The table lists the formation energy, mean nearest-neighbour distance and density of 10 crystals of space group P3m1 that contain nitrogen, as calculated with r2SCAN in VASP 6.6.1. The mean atomic masses are obtained from the formulas, not from the calculations.

```
crystal,mean atomic mass (u),formation energy (eV/atom),mean nearest-neighbour distance (Å),density (g/cm³)
HfTi4CrN6,42,-1.760,2.1264,7.159
Al2GaN3,28,-1.331,1.8966,4.266
ZrTi2W3N6,69,-0.959,2.1695,11.048
Sc3GaIn4N8,48,-0.837,2.0932,5.488
Al6AsP2N3,28,-0.800,2.0413,3.089
TiCr3Mo4N8,44,-0.641,2.0932,7.821
Ga4AsN3,49,-0.337,2.0105,5.934
W4Mo3N7,80,-0.294,2.1717,13.023
Ga6AsP2N3,50,-0.276,2.0879,5.180
In6AsP2N3,72,-0.051,2.2969,5.797
```

The density ranges from 3.089 g/cm³ for Al6AsP2N3 to 13.023 g/cm³ for W4Mo3N7. The mean nearest-neighbour distance broadly follows the density: where the density is higher, the mean nearest-neighbour distance is mostly larger too. An exception is found in TiCr3Mo4N8 and In6AsP2N3: although the density of TiCr3Mo4N8 is higher (7.821 g/cm³ against 5.797 g/cm³), its mean nearest-neighbour distance is smaller than that of In6AsP2N3 (2.0932 Å against 2.2969 Å). The mean density is 5.000 g/cm³ for the 4 crystals that contain arsenic and 8.134 g/cm³ for the others. For Al6AsP2N3 3.089 g/cm³, Ga6AsP2N3 5.180 g/cm³, In6AsP2N3 5.797 g/cm³, where one element is replaced by the next one down its group, the density increases at each step. It should be borne in mind that such calculations do not establish whether every one of these crystals can be made. Some are known only on paper.